## Volume per atom and density for a set of crystals that contain copper

The table below lists the volume per atom and density of 13 crystals that contain copper, calculated with LDA in Quantum ESPRESSO.

| crystal | structure | volume per atom (Å³) | density (g/cm³) |
|---|---|---|---|
| Al3Cu | Cu3Au type | 14.28 | 4.20 |
| KNbCuN2 | P-4m2 | 16.07 | 4.62 |
| CaCu2Si2 | Fmmm | 15.23 | 4.87 |
| KCu4S3 | P4/mmm | 15.96 | 5.06 |
| CuBSeS | I2_12_12_1 | 14.69 | 5.24 |
| MgCuO2 | I4_1/amd | 9.08 | 5.48 |
| LiCu2Si | Heusler | 10.99 | 6.12 |
| CuSe | P6_3/mmc | 18.68 | 6.33 |
| YCuO3 | cubic perovskite | 10.10 | 6.59 |
| ZrInCu2 | Heusler | 15.39 | 8.98 |
| Cu2PdPtO4 | P2/m | 10.57 | 9.67 |
| Hf2Cu | I4/mmm | 17.45 | 13.34 |
| CuAgIrRu | P3m1 | 13.63 | 14.15 |

Volume per atom ranges from 9.08 Å³ for MgCuO2 up to 18.68 Å³ for CuSe. No clear relation between density and volume per atom shows up in this table. The relation used throughout: density = mean atomic mass / volume per atom. Mass in u and volume in Å³ give g/cm³ after multiplication by 1.6605. Averaged over the 3 crystals that contain oxygen, the volume per atom is 9.92 Å³, against 15.24 Å³ for the rest.